Maximum atomic spin moment, gap between filled and empty levels and substitution energy of point defects in crystals that contain titanium from calculation

I ran PBEsol calculations in the unnamed code for 7 point defects in crystals that contain titanium, and the table gives the maximum atomic spin moment, gap between filled and empty levels and substitution energy that came out of them.

| crystal | crystal structure | defect | max. spin moment of an atom (μB) | gap between filled and empty levels (eV) | substitution energy (eV) |
|---|---|---|---|---|---|
| TiSiO4 | C2 | B-doped, cell of 36 atoms | 0.2 | 0.000 | 3.97 |
| TiO2 | I4_1/amd | La-doped, cell of 30 atoms | 0.2 | 0.000 | 3.29 |
| TiSiGeSnO8 | Imm2 | N-doped, cell of 36 atoms | 0.6 | 0.931 | 4.53 |
| La2Ti2O7 | Cmc2_1 | V-doped, cell of 44 atoms | 0.6 | 0.450 | 2.21 |
| MgTi2O5 | Cmcm | Cu-doped, cell of 48 atoms | 0.6 | 0.615 | 5.31 |
| TiNiO3 | R-3 | In-doped, cell of 40 atoms | 1.4 | 0.000 | −1.22 |
| ThTi2O6 | C2/c | Mn-doped, cell of 36 atoms | 2.3 | 2.049 | 4.19 |

The substitution energy ranges from −1.22 eV for In-doped TiNiO3 to 5.31 eV for Cu-doped MgTi2O5. On the whole, the gap between filled and empty levels is larger where the substitution energy is higher, though not in every case. The tendency does not hold for B-doped TiSiO4 and V-doped La2Ti2O7. The substitution energy of B-doped TiSiO4 is 3.97 eV and that of V-doped La2Ti2O7 is 2.21 eV, but the gap between filled and empty levels of B-doped TiSiO4, 0.000 eV, is smaller than the 0.450 eV of V-doped La2Ti2O7. I treat the defects as neutral and give their energies for exchange of atoms with the pure elements.